The following values are calculated, not measured: density of states near the Fermi level and Fermi velocity for 6 crystals with the rock-salt structure, obtained with WC in PySCF 2.15.1. These values refer to structures relaxed beforehand with PBE. The mean atomic mass follows from the formula alone and was not calculated.

| crystal | DOS within 0.2 eV of the Fermi level (states/eV per atom) | mean Fermi velocity (×10⁵ m/s) | mean atomic mass (u) |
|---|---|---|---|
| SiSn | 0.531 | 13.0 | 73 |
| NbN | 0.461 | 8.5 | 53 |
| HoS | 0.480 | 8.1 | 98 |
| TbS | 1.609 | 3.0 | 95 |
| TmN | 2.312 | 1.0 | 91 |
| HoTe | 7.207 | 0.4 | 146 |

Of the crystals listed, HoTe has the highest density of states near the Fermi level, at 7.207 states/eV per atom, while NbN has the lowest, at 0.461 states/eV per atom. There is a general tendency for the Fermi velocity to be lower in crystals whose density of states near the Fermi level is higher, with some departures. An exception is SiSn: its density of states near the Fermi level (0.531 states/eV per atom) is higher than that of NbN (0.461 states/eV per atom), yet its Fermi velocity (13.0 ×10⁵ m/s) is higher than that of NbN (8.5 ×10⁵ m/s).